**Crystals of three elements: maximum zone-centre phonon frequency without LO shift, longitudinal speed of sound, shear modulus and minimum direct gap**

The table lists the maximum zone-centre phonon frequency without LO shift, longitudinal speed of sound, shear modulus and minimum direct gap of 10 crystals of three elements, calculated with PBEsol in Quantum ESPRESSO 7.5.

| crystal | max. phonon at Γ, no LO shift (cm⁻¹) | longitudinal speed of sound (km/s) | shear modulus (GPa) | minimum direct gap (eV) |
|---|---|---|---|---|
| Cs2HgS (Heusler) | 98.39 | 2.243 | 8.5 | 1.884 |
| RbAgS (P4/nmm) | 221.04 | 3.136 | 14.7 | 0.621 |
| SrMg2Sb2 (P-3m1) | 238.18 | 4.258 | 27.3 | 1.540 |
| Ca2MgS3 (Immm) | 279.56 | 6.771 | 42.9 | 3.060 |
| KMgAs (P4/nmm) | 295.50 | 4.327 | 19.0 | 1.249 |
| BaSr2O3 (P-3m1) | 425.11 | 5.294 | 50.4 | 2.631 |
| Zn2BeS3 (P3m1) | 588.96 | 6.072 | 40.2 | 2.745 |
| Cs2NiF6 (Fm-3m) | 627.40 | 2.587 | 7.4 | 1.867 |
| Sr3Al2O6 (I4/mmm) | 725.78 | 6.863 | 73.8 | 2.282 |
| YAsO4 (I4_1/amd) | 861.86 | 6.626 | 56.0 | 3.756 |

Of all entries, Sr3Al2O6 has the highest shear modulus, at 73.8 GPa, while Cs2NiF6 has the lowest, at 7.4 GPa. Where the longitudinal speed of sound is higher, the shear modulus tends to be higher too.

Compare Ca2MgS3 and BaSr2O3: the longitudinal speed of sound is 6.771 km/s against 5.294 km/s, so higher for Ca2MgS3, but the shear modulus of Ca2MgS3, 42.9 GPa, is lower than the 50.4 GPa of BaSr2O3. For the 3 crystals that contain oxygen, the shear modulus averages 60.1 GPa. For the others it averages 22.9 GPa. Similar in longitudinal speed of sound, at 6.771 km/s and 6.863 km/s, Ca2MgS3 and Sr3Al2O6 differ clearly in shear modulus, at 42.9 GPa and 73.8 GPa.